**Calculated densities of states near the Fermi level of crystals that contain tungsten**

For 7 crystals that contain tungsten we compute the densities of states near the Fermi level with r2SCAN in GPAW. The table gives the values. A relaxation with LDA precedes these calculations and fixes the structures. We compute the mean atomic mass from the formula rather than from the simulations.

| crystal | mean atomic mass (u) | DOS within 0.2 eV of the Fermi level (states/eV per atom) |
|---|---|---|
| HfV2W3 (Cmmm) | 138.6 | 0.917 |
| SrWSeO2 (P4/mmm) | 76.5 | 0.515 |
| V2W3C2N3 (Pm) | 71.9 | 0.182 |
| TiAlW2 (Heusler) | 110.6 | 1.393 |
| WMo4 (I4/m) | 113.5 | 0.521 |
| HfWO4 (I-4m2) | 71.1 | 0.373 |
| WC (P6_3mc) | 97.9 | 0.416 |

- Among the crystals, TiAlW2 reaches the highest density of states near the Fermi level with 1.393 states/eV per atom, while V2W3C2N3 shows the lowest density of states near the Fermi level with 0.182 states/eV per atom.
- In most cases a higher density of states near the Fermi level comes with a higher mean atomic mass.
- SrWSeO2 departs from this tendency. Its density of states near the Fermi level is higher than that of WC (0.515 states/eV per atom against 0.416 states/eV per atom), but its mean atomic mass is lower (76.5 u against 97.9 u).
- The density of states near the Fermi level barely separates SrWSeO2 (0.515 states/eV per atom) from WMo4 (0.521 states/eV per atom), while the mean atomic mass does: 76.5 u against 113.5 u.